Computed ionisation energy, minimum direct gap and electron affinity of films that contain lead

The table below holds calculated values of ionisation energy, minimum direct gap and electron affinity for 6 films that contain lead. All of them come from optB86b-vdW runs in VASP 6.6.1. All structures were relaxed with PBEsol before these calculations.

```
crystal,crystal structure,film,ionisation energy (eV),minimum direct gap (eV),electron affinity (eV)
CsPbBr3(010),Pnma,9.1 Å,6.009,3.2,2.830
PbCl2(100),Pnma,7.5 Å,5.812,2.8,3.096
CdPbSeS(11-20),R3m,8.2 Å,5.016,1.6,3.782
Hg2Pb3Te5(11-20),–,"11 Å, Hg at the surface",4.970,0.6,4.727
CdPbTe2(11-20),R-3m,8.8 Å,4.858,1.0,4.340
Pb5TeSe4(100),C2/m,12.6 Å,4.742,0.7,4.085
```

CsPbBr3(010) has the largest minimum direct gap in the table, 3.2 eV, and Hg2Pb3Te5(11-20) the smallest, 0.6 eV. The table shows a tendency for the electron affinity to decrease as the minimum direct gap increases. Compare CdPbTe2(11-20) with Pb5TeSe4(100): CdPbTe2(11-20) has the larger minimum direct gap (1.0 eV versus 0.7 eV) but the larger electron affinity (4.340 eV versus 4.085 eV). The 3 crystals that contain tellurium have a mean minimum direct gap of 0.8 eV, the others one of 2.5 eV.